## Data on densities for crystals of four elements

Listed below are 12 crystals of four elements with their densities, as obtained from SevenNet-l3i5 calculations in SevenNet. The mean atomic mass is not a calculated result. It follows from the chemical formula.

```
crystal             density (g/cm³)  mean atomic mass (u)
CrFeNi4S8 (F-43m)              4.65                    43
La3AgSiS7 (P6_3)               4.64                    65
Hf4VCN4 (R3m)                 12.20                    83
SrCaTi2O6 (P4/mmm)             4.42                    32
LiMn4CuS8 (F-43m)              3.90                    39
AlB2PN2 (Imm2)                 2.18                    18
Hf2Nb2VC5 (R3m)                9.53                    65
NiPt5Si2Ge2 (Cm)              13.32                   124
Zn7HgSe4S4 (Pm)                5.03                    69
KNa2IrF6 (Fm-3m)               3.64                    39
Cs2Au2I5Br (Fmm2)              5.31                   137
Sr2NbGaO6 (P4/mmm)             5.55                    43
```

Across the table, the density ranges from 2.18 g/cm³ for AlB2PN2 to 13.32 g/cm³ for NiPt5Si2Ge2. Crystals with a higher density tend to have a higher mean atomic mass. An exception is Hf4VCN4: its density is higher than that of Cs2Au2I5Br (12.20 g/cm³ against 5.31 g/cm³), but its mean atomic mass is lower (83 u against 137 u). Although the atoms of Cs2Au2I5Br are heavier than those of Hf4VCN4, Cs2Au2I5Br has the lower density, because its volume per atom of 43.0 Å³ exceeds the 11.3 Å³ of Hf4VCN4. Likewise, Sr2NbGaO6 has a higher density than La3AgSiS7 (5.55 g/cm³ and 4.64 g/cm³), but a lower mean atomic mass (43 u and 65 u). Density is mean atomic mass over volume per atom. La3AgSiS7 has the heavier atoms, but they take up more room (23.2 Å³ against 13.0 Å³ for Sr2NbGaO6), so La3AgSiS7 is less dense.